**Computed volume per atom, density and elastic constant C12 for a set of crystals with the rock-salt structure**

The table below lists the volume per atom, density and elastic constant C12 of 8 crystals with the rock-salt structure, calculated with CHGNet 0.3.0 in the chgnet package. The calculations do not produce the mean atomic mass, which is determined by the formula of each crystal.

```
crystal,volume per atom (Å³),mean atomic mass (u),density (g/cm³),C12 (GPa)
PbS,27.2,120,7.3,41
LaP,27.1,85,5.2,57
GeSe,22.7,76,5.5,6
MgSe,20.8,52,4.1,29
ZnS,16.7,49,4.8,53
TaN,10.8,97,14.9,273
TiN,9.6,31,5.4,183
VN,8.8,32,6.1,187
```

Crystals with a higher elastic constant C12 generally have a smaller volume per atom, although the trend is not without exceptions. Compare PbS with GeSe: the former has the higher elastic constant C12, at 41 GPa against 6 GPa, but its volume per atom of 27.2 Å³ is larger than the 22.7 Å³ of GeSe.

The comparison of LaP with MgSe also runs counter to the trend. With 57 GPa, LaP has the higher elastic constant C12 (the value for MgSe is 29 GPa), but its volume per atom of 27.1 Å³ is larger than the 20.8 Å³ obtained for MgSe. The mean elastic constant C12 is 214 GPa among the 3 crystals that contain nitrogen and 37 GPa among the rest.